Results for crystals of space group P3m1: lattice parameter a, density and band gap

This table contains lattice parameter a, density and band gap of 7 crystals of space group P3m1. The values come from LDA+U calculations run in Quantum ESPRESSO 7.5.

| crystal | a (Å) | density (g/cm³) | band gap (eV) |
|---|---|---|---|
| MgZn3S4 | 3.79 | 3.721 | 2.34 |
| MgZnO2 | 3.23 | 4.411 | 2.21 |
| Zn4SeS3 | 3.79 | 4.662 | 1.68 |
| MgZn3Se4 | 3.98 | 4.936 | 1.46 |
| Cd4SeS3 | 4.12 | 5.238 | 0.63 |
| Hg4SeS3 | 4.16 | 7.970 | 0.00 |
| AlCuTe2 | 4.23 | 5.337 | 0.00 |

The data show a tendency for band gap to decrease as lattice parameter a increases: entries with a larger lattice parameter a mostly have a smaller band gap. The tendency does not hold for MgZn3S4 compared with MgZnO2. With lattice parameter a values of 3.79 Å and 3.23 Å, their band gaps are 2.34 eV and 2.21 eV, so the band gap of MgZn3S4 is larger.